Calculations with PBE in SIESTA gave the maximum atomic spin moments of 12 crystals of space group Pmm2. The table shows the results. These calculations start from structures relaxed beforehand with PBEsol. Unlike the other columns, the mean atomic mass is not computed. It is fixed by the formula.

```json
[
  {"crystal": "VSn2SbO6", "mean atomic mass (u)": 51, "max. spin moment of an atom (μB)": 0.82},
  {"crystal": "ZrNb2MoO8", "mean atomic mass (u)": 42, "max. spin moment of an atom (μB)": 1.51},
  {"crystal": "Hf2NbVO8", "mean atomic mass (u)": 52, "max. spin moment of an atom (μB)": 1.68},
  {"crystal": "CoNi2Cu6Pt3", "mean atomic mass (u)": 95, "max. spin moment of an atom (μB)": 1.69},
  {"crystal": "Zr2HfMoO8", "mean atomic mass (u)": 49, "max. spin moment of an atom (μB)": 1.69},
  {"crystal": "ZrTiCr2N4", "mean atomic mass (u)": 37, "max. spin moment of an atom (μB)": 2.36},
  {"crystal": "Fe3Co4Ni5", "mean atomic mass (u)": 58, "max. spin moment of an atom (μB)": 2.73},
  {"crystal": "MnNiAs", "mean atomic mass (u)": 63, "max. spin moment of an atom (μB)": 2.97},
  {"crystal": "KLiMn2O4", "mean atomic mass (u)": 27, "max. spin moment of an atom (μB)": 3.60},
  {"crystal": "NaLiMn2O4", "mean atomic mass (u)": 25, "max. spin moment of an atom (μB)": 3.61},
  {"crystal": "MnFe2Ni5Pd4", "mean atomic mass (u)": 74, "max. spin moment of an atom (μB)": 3.62},
  {"crystal": "LiMn2AgO4", "mean atomic mass (u)": 36, "max. spin moment of an atom (μB)": 3.81}
]
```

In this set, the mean atomic mass does not follow the maximum atomic spin moment in any clear way. KLiMn2O4 and MnFe2Ni5Pd4 have nearly the same maximum atomic spin moment, 3.60 μB and 3.62 μB. Their mean atomic mass differs clearly: 27 u against 74 u. Of all crystals here, LiMn2AgO4 has the largest maximum atomic spin moment, with 3.81 μB. At the other end is VSn2SbO6, with 0.82 μB. We can split the table in two. The 5 crystals that contain manganese average 3.52 μB in maximum atomic spin moment. The others average 1.78 μB.